# Shear modulus and lattice parameter c of crystals with the wurtzite structure

The following table collects calculated values of the shear modulus and lattice parameter c for 8 crystals with the wurtzite structure. Each value was obtained with SevenNet-0, as implemented in SevenNet.

| crystal | shear modulus (GPa) | c (Å) |
|---|---|---|
| InN | 47.9 | 5.8042 |
| InSb | 12.8 | 7.7110 |
| MgO | 43.5 | 5.1763 |
| InAs | 16.2 | 7.1583 |
| BeO | 137.3 | 4.3981 |
| NbN | 40.1 | 6.1416 |
| CdSe | 12.3 | 7.1834 |
| InP | 29.8 | 6.8564 |

- The shear modulus ranges from 12.3 GPa for CdSe to 137.3 GPa for BeO.
- A larger lattice parameter c usually goes together with a lower shear modulus in this table.
- InN and MgO run against this tendency. InN has the larger lattice parameter c (5.8042 Å against 5.1763 Å), yet its shear modulus is higher (47.9 GPa against 43.5 GPa).
- Down the group, the shear modulus falls at each step: InN 47.9 GPa, InP 29.8 GPa, InAs 16.2 GPa, InSb 12.8 GPa.